# Computed bulk moduli for crystals of two elements

For 15 crystals of two elements, we calculated the bulk moduli with PBEsol in the unnamed code, and the results are collected in the table below. Unlike the other columns, the mean atomic mass is obtained from the formula rather than from the calculations.

| crystal | structure | mean atomic mass (u) | bulk modulus (GPa) |
|---|---|---|---|
| IrMn | P4/mmm | 123.6 | 315 |
| SiRh | Pnma | 65.5 | 208 |
| YB6 | CaB6 type | 22.0 | 177 |
| AlPd | P2_13 | 66.7 | 166 |
| MgB2 | AlB2 type | 15.3 | 147 |
| TePt | P6_3/mmc | 161.3 | 137 |
| CoSb3 | skutterudite | 106.1 | 97 |
| LaC2 | Immm | 54.3 | 96 |
| AgGa | Pm-3m | 88.8 | 83 |
| GdAg2 | I4/mmm | 124.3 | 82 |
| SiGe | P6_3mc | 50.4 | 81 |
| Mg2Pt | I4/mcm | 81.2 | 76 |
| LaH2 | fluorite | 47.0 | 67 |
| CaGe2 | P-3m1 | 61.8 | 52 |
| BeF2 | P3_121 | 15.7 | 18 |

Of all entries, IrMn has the highest bulk modulus (315 GPa) and BeF2 the lowest (18 GPa). Comparing the bulk modulus with the mean atomic mass across the table reveals no clear trend. GdAg2 and SiGe have nearly the same bulk modulus (82 GPa and 81 GPa) but clearly different mean atomic masses (124.3 u and 50.4 u).